Computed mean nearest-neighbour distance, elastic constant C44 and band gap across crystals with the half-Heusler structure

The table lists the mean nearest-neighbour distance, elastic constant C44 and band gap of 15 crystals with the half-Heusler structure, calculated with PBEsol in Quantum ESPRESSO. The calculations do not provide the mean atomic mass. It is obtained from the formula of each crystal.

```
crystal  mean atomic mass (u)  mean nearest-neighbour distance (Å)  C44 (GPa)  band gap (eV)
TaAlPt                 134.34                               2.6023     101.14            0.6
TaFeSb                 119.52                               2.5483      81.67            0.9
TaRuAs                 118.98                               2.5581      83.86            0.5
ZnAlAu                  96.44                               2.5920      21.55            0.0
NbRhGe                  89.48                               2.5587      91.89            0.6
HfCoSi                  88.50                               2.4771      39.12            0.0
LiInSn                  80.16                               2.8826      28.11            0.0
LiHgP                   79.50                               2.6244      40.55            0.0
TiNiSb                  76.11                               2.5429      63.66            0.0
TiRhAs                  75.23                               2.5237      75.74            0.8
ScNiSb                  75.14                               2.6109      70.66            0.3
ScRhS                   59.98                               2.5326      45.78            0.0
AlCoCu                  49.82                               2.3682      13.61            0.0
VNiSi                   45.91                               2.3473      92.40            0.0
TiNiSi                  44.88                               2.3886     109.38            0.8
```

Of all crystals listed, TiNiSi has the highest elastic constant C44 (109.38 GPa), while AlCoCu has the lowest elastic constant C44 (13.61 GPa). A larger band gap generally goes with a higher elastic constant C44, although not in every case.

The tendency does not hold for ScNiSb and VNiSi. Although ScNiSb has a larger band gap, 0.3 eV compared with 0.0 eV, its elastic constant C44 of 70.66 GPa is lower than the 92.40 GPa of VNiSi. Separating the 3 crystals that contain tantalum from the rest gives mean elastic constant C44 values of 88.89 GPa and 57.70 GPa, respectively.

As is usual for PBEsol, the calculated band gaps tend to be smaller than measured ones.